Outward shift of the neighbours and maximum shift of a host atom for molybdenum vacancies

This table holds outward shift of the neighbours and maximum shift of a host atom of 9 molybdenum vacancies, all worked out by calculation in the unnamed code with PBE+D3(BJ).

```
crystal   crystal structure                                               defect  mean outward shift of neighbours (Å)  max. shift of a host atom (Å)
WMoS4                 P-3m1                         Mo vacancy, cell of 47 atoms                                −0.016                          0.029
WMo3S8                 Pmm2           Mo vacancy (site 1 of 3), cell of 23 atoms                                −0.016                          0.029
W3MoSeS7               P3m1                         Mo vacancy, cell of 47 atoms                                −0.009                          0.036
NbMoS4                P-6m2                         Mo vacancy, cell of 23 atoms                                 0.041                          0.058
MoSe2              P6_3/mmc                         Mo vacancy, cell of 23 atoms                                −0.068                          0.068
TaMoSe4               P-6m2                         Mo vacancy, cell of 23 atoms                                −0.049                          0.070
MoSeS                 P-6m2          Mo vacancy (next to 6 Se), cell of 23 atoms                                −0.090                          0.091
Mo2Se3S                P3m1  Mo vacancy (next to 3 S and 3 Se), cell of 23 atoms                                −0.031                          0.112
WMoS2O2               P-6m2                         Mo vacancy, cell of 23 atoms                                 0.151                          1.204
```

There is no clear relation between the outward shift of the neighbours and the maximum shift of a host atom in this table.